The calculations used MACE-MPA-0 as implemented in MACE. They were carried out for 12 crystals of four elements. The table gives the resulting Young's modulus, bulk modulus and volume per atom.

```
crystal            Young's modulus (GPa)  bulk modulus (GPa)  volume per atom (Å³)
InCd2AgSe4 (Cm)                    31.90               38.64                 29.77
RbKNb2O6 (Pma2)                    56.28               41.91                 16.73
Li16Ta2P8O (R-3)                   75.55               47.80                 15.90
Si4GeC3O16 (C2)                   108.16               40.46                 11.86
CoPdSiGe (P2_1)                   119.56              113.31                 13.54
Cd2MoSiO6 (Fm-3m)                 135.40              196.42                 11.15
ZnCoPt2O4 (P2/m)                  151.38              142.33                 11.21
PdPt3Si3Ge (Pm)                   162.24              169.01                 15.46
AlInB2O6 (R-3)                    251.15              181.98                  9.43
HfTi4Cr2N7 (R3m)                  310.90              229.72                  9.71
Sc3Al2GaN6 (C2/m)                 318.19              207.18                 10.43
Zr5NbC3N3 (P3m1)                  401.96              259.30                 12.36
```

The largest volume per atom in the table belongs to InCd2AgSe4, with 29.77 Å³. The smallest belongs to AlInB2O6, with 9.43 Å³. In most pairs of crystals, the one with the higher Young's modulus has the smaller volume per atom. PdPt3Si3Ge and Si4GeC3O16 go against this tendency. PdPt3Si3Ge has the higher Young's modulus, 162.24 GPa against 108.16 GPa. Yet its volume per atom is larger, 15.46 Å³ against 11.86 Å³.